We ran PET-OMAD-S calculations in UPET 0.3.1 for 14 crystals of space group R3m, and the table shows the resulting maximum zone-centre phonon frequency without LO shift, bulk modulus and elastic constant C13.

\begin{tabular}{lrrr}
\hline
crystal & max. phonon at Γ, no LO shift (cm⁻¹) & bulk modulus (GPa) & C13 (GPa) \\
\hline
TiNbSiC & 666 & 172 & 120.60 \\
Li4Au2GePb & 361 & 60 & 33.66 \\
RbLaAsCl & 174 & 29 & 15.69 \\
Si3Ge & 488 & 82 & 42.05 \\
Zn3CdSe3S & 280 & 62 & 40.20 \\
MgZn2CdS4 & 382 & 65 & 44.87 \\
Li4In2CdPd & 354 & 52 & 24.96 \\
Mg4SnTe4Se & 263 & 50 & 31.72 \\
TaAlSiC & 629 & 166 & 96.31 \\
TiNbN2 & 558 & 216 & 180.02 \\
Sc4In3N7 & 632 & 188 & 96.11 \\
ZrSi4GeN8 & 905 & 252 & 118.72 \\
Hg5Se4S & 246 & 51 & 36.32 \\
BaSrPI & 211 & 27 & 17.84 \\
\hline
\end{tabular}

The bulk modulus spans from 27 GPa for BaSrPI up to 252 GPa for ZrSi4GeN8. Looking at bulk modulus and maximum zone-centre phonon frequency without LO shift side by side, most crystals with a higher bulk modulus also show a higher maximum zone-centre phonon frequency without LO shift. The trend does not hold for TiNbN2 and TiNbSiC. TiNbN2 has a higher bulk modulus than TiNbSiC (216 GPa and 172 GPa). Its maximum zone-centre phonon frequency without LO shift of 558 cm⁻¹ is still lower than the 666 cm⁻¹ of TiNbSiC. Grouping the rows helps here: the crystals that contain nitrogen, 3 in all, have a mean bulk modulus of 219 GPa, and the others have a mean of 74 GPa.